Listed here are 13 films with (11-20) faces with their ionisation energy, electron affinity and band gap, all calculated with PBE using SIESTA 5.4.2. Each structure had first been relaxed with PBEsol.

| crystal | crystal structure | film | ionisation energy (eV) | electron affinity (eV) | band gap (eV) |
|---|---|---|---|---|---|
| MnZnTe2(11-20) | R3m | 6.5 Å | 4.52 | 4.4 | 0.16 |
| BiSb(11-20) | R3m | 8.9 Å | 4.22 | 4.1 | 0.17 |
| TaSiC2(11-20) | R3m | 6.4 Å | 4.00 | 3.8 | 0.17 |
| AlGaInAs3(11-20) | P3m1 | 6.2 Å | 5.03 | 4.7 | 0.37 |
| AlGa3AsP3(11-20) | R3m | 7.8 Å | 5.26 | 4.1 | 1.19 |
| NaS(11-20) | P6_3/mmc | 6.7 Å | 3.89 | 2.6 | 1.31 |
| Be3HgSe2S2(11-20) | R3m | 9.1 Å | 5.22 | 3.8 | 1.44 |
| In2AsP(11-20) | R3m | 4.2 Å | 5.16 | 3.4 | 1.74 |
| MgZnHgTe3(11-20) | P3m1 | 6.7 Å | 5.16 | 3.3 | 1.81 |
| Al3In2As5(11-20) | R3m | 4.1 Å | 5.29 | 3.4 | 1.84 |
| MgGaInO4(11-20) | R3m | 6.7 Å | 5.94 | 4.1 | 1.86 |
| Zn3CdHgS5(11-20) | R3m | 5.9 Å | 5.98 | 3.7 | 2.32 |
| Mg2Zn2CdS5(11-20) | R3m | 5.9 Å | 6.01 | 3.1 | 2.87 |

At 6.01 eV, the ionisation energy of Mg2Zn2CdS5(11-20) is the highest in the table. The ionisation energy of NaS(11-20), at 3.89 eV, is the lowest. Where the band gap is larger, the ionisation energy is generally higher too.

Compare NaS(11-20) with MnZnTe2(11-20): the band gap is 1.31 eV for NaS(11-20) and 0.16 eV for MnZnTe2(11-20), so larger for NaS(11-20), whereas the ionisation energy of NaS(11-20), 3.89 eV, is lower than that of MnZnTe2(11-20), 4.52 eV. Taking the 3 crystals that contain magnesium separately gives a mean ionisation energy of 5.70 eV, while the remaining crystals average 4.86 eV.